The following table summarizes the volume per atom, density and minimum direct gap of 10 crystals that contain oxygen, as calculated with the unnamed code at the HSE06 level.

| crystal | structure | volume per atom (Å³) | density (g/cm³) | minimum direct gap (eV) |
|---|---|---|---|---|
| YAl3O6 | R3 | 9.6 | 4.62 | 6.929 |
| HfO2 | P4_2/nmc | 11.1 | 10.54 | 6.413 |
| LuGaO3 | R-3c | 10.8 | 9.04 | 5.600 |
| SrTiO3 | R-3 | 13.2 | 4.63 | 5.448 |
| SrZrO3 | Imma | 13.8 | 5.45 | 5.308 |
| HfTiO4 | P2_12_12_1 | 11.8 | 6.80 | 4.240 |
| TeO2 | P4_12_12 | 15.4 | 5.75 | 4.203 |
| Ba2TaBiO6 | R-3 | 15.7 | 8.05 | 3.641 |
| LuAuO2 | P6_3/mmc | 15.8 | 10.62 | 3.579 |
| BaO | P6_3/mmc | 24.7 | 5.16 | 3.509 |

Of all entries, LuAuO2 shows the highest density (10.62 g/cm³) and YAl3O6 the lowest (4.62 g/cm³). The density does not vary in any systematic way with the minimum direct gap for these crystals.